This table covers 12 crystals of three elements. The columns give minimum direct gaps, calculated with PBE+SOC in GPAW. These calculations start from structures relaxed with another method, PBE+D3(BJ). The mean atomic mass comes from the formula, not from the calculations.

```
crystal           minimum direct gap (eV)  mean atomic mass (u)
HfSeS (P3m1)                         1.33                 96.51
ZrSeS (P3m1)                         1.08                 67.42
MoTeSe (P6_3mc)                      1.21                100.84
SnSeS (P3m1)                         1.16                 76.58
Zr2SeS3 (P3m1)                       0.88                 59.60
WMoSe4 (P-6m2)                       1.10                 99.28
La2SeS2 (P-3m1)                      1.83                 84.18
MoSeS (P-6m2)                        0.75                 68.99
Sn3Se2S4 (P-3m1)                     1.02                 71.37
Hf2SeS3 (P3m1)                       1.14                 88.69
WTeSe (P6_3mc)                       1.10                130.14
TiAsCl (P3m1)                        0.83                 52.75
```

Where the mean atomic mass is higher, the minimum direct gap is mostly larger too. WTeSe does not follow this. Its mean atomic mass is higher than that of La2SeS2, 130.14 u against 84.18 u. Yet its minimum direct gap is smaller: 1.10 eV against 1.83 eV.

WMoSe4 and SnSeS form a further exception. WMoSe4 has the higher mean atomic mass (99.28 u, with 76.58 u for SnSeS). Its minimum direct gap is nevertheless smaller (1.10 eV, with 1.16 eV for SnSeS). La2SeS2 has the largest minimum direct gap in the table, 1.83 eV. The smallest minimum direct gap belongs to MoSeS, with 0.75 eV.